Here we have 11 point defects in crystals that contain aluminium. Their change in volume per atom and distance to the site's neighbours were computed with PET-MAD-S 1.6, using UPET 0.3.1.

| crystal | crystal structure | defect | change in volume (%) | mean distance to neighbours (Å) |
|---|---|---|---|---|
| Al4PN3 | P3m1 | S-doped, cell of 32 atoms | 0.09 | 2.292 |
| AlP | wurtzite | 12.5% Te | 4.40 | 2.631 |
| AlIn2P3 | P3m1 | As-doped, cell of 24 atoms | 0.87 | 2.588 |
| Al2Cu | I4/mcm | 6.25% Li | 0.30 | 2.939 |
| TiAl2 | I4_1/amd | Hf-doped, cell of 24 atoms | 1.43 | 2.862 |
| AlGaSbP | P3m1 | Ge-doped, cell of 36 atoms | 0.15 | 2.543 |
| AlIr | CsCl type | 6.25% Ge | 0.32 | 2.600 |
| Al2Ga4SbAs5 | Pm | Ge-doped, cell of 48 atoms | -1.04 | 2.405 |
| Al4GaAs5 | Imm2 | S-doped, cell of 30 atoms | -0.49 | 2.477 |
| Al5Ga3AsP7 | R3m | Zn-doped, cell of 48 atoms | 0.04 | 2.370 |
| MgAl3B8 | P6/mmm | Pb-doped, cell of 48 atoms | 3.95 | 2.666 |

The change in volume per atom and the distance to the site's neighbours tend to go up together: where the change in volume per atom is larger, the distance to the site's neighbours is mostly larger as well. The tendency does not hold for AlP with 12.5% Te and Al2Cu with 6.25% Li. The change in volume per atom is 4.40 % for AlP with 12.5% Te and 0.30 % for Al2Cu with 6.25% Li, while the distance to the site's neighbours is 2.631 Å and 2.939 Å respectively, so the distance to the site's neighbours of AlP with 12.5% Te is smaller.